Calculations with SevenNet-l3i5 in SevenNet supply the volume per atom and density of the 8 crystals of space group Pmmm gathered in the following table. Unlike the other columns, the mean atomic mass comes from the formula, not from the calculations.

| crystal | mean atomic mass (u) | volume per atom (Å³) | density (g/cm³) |
|---|---|---|---|
| Ti3Al5 | 34.8 | 16.0 | 3.6 |
| ZrTi3Si4 | 43.4 | 15.7 | 4.6 |
| HfSiGeSnO8 | 43.8 | 10.9 | 6.7 |
| WSi2PbO8 | 47.9 | 10.9 | 7.3 |
| Nb2CN | 53.0 | 11.3 | 7.8 |
| Zr3HfSe8 | 90.3 | 23.6 | 6.4 |
| Cu3Pt | 96.4 | 12.9 | 12.5 |
| CoCuPt2 | 128.2 | 13.5 | 15.8 |

As a rule, the mean atomic mass tends to be higher where the density is higher. One exception is WSi2PbO8: its density is higher than that of Zr3HfSe8 (7.3 g/cm³ against 6.4 g/cm³), yet its mean atomic mass, 47.9 u, is lower than that of Zr3HfSe8, 90.3 u. Density is mean atomic mass over volume per atom, so Zr3HfSe8, whose atoms occupy 23.6 Å³ against 10.9 Å³, is less dense than WSi2PbO8 even though its atoms are heavier. Across the table, the density is highest for CoCuPt2 (15.8 g/cm³) and lowest for Ti3Al5 (3.6 g/cm³).